The formation energy and effective electron mass of crystals of four elements

Using GPAW 26.7.0 at the PBE+D3(BJ) level, we calculated the formation energy and effective electron mass of 6 crystals of four elements. The table summarizes the results. The column of mean atomic mass is derived from the formula alone.

| crystal | structure | formation energy (eV/atom) | mean atomic mass (u) | electron mass (mₑ) |
|---|---|---|---|---|
| In6TeSe4S | Cm | -0.4631 | 97.0 | 0.079 |
| Bi2Sb2Te3S3 | Cm | -0.2588 | 114.0 | 0.137 |
| LiAuIBr | P3m1 | -0.7717 | 102.7 | 0.199 |
| W3MoSe6S2 | P3m1 | -0.6868 | 98.8 | 0.520 |
| Ta2PtP3F3 | Cm | -1.1589 | 78.5 | 0.526 |
| Rb2CaH2Cl2 | P4/mmm | -1.3549 | 40.6 | 0.887 |

Crystals with a higher formation energy tend to have a smaller effective electron mass. Bi2Sb2Te3S3 departs from this trend: its formation energy of -0.2588 eV/atom exceeds the -0.4631 eV/atom of In6TeSe4S, yet its effective electron mass of 0.137 mₑ is larger than the 0.079 mₑ of In6TeSe4S.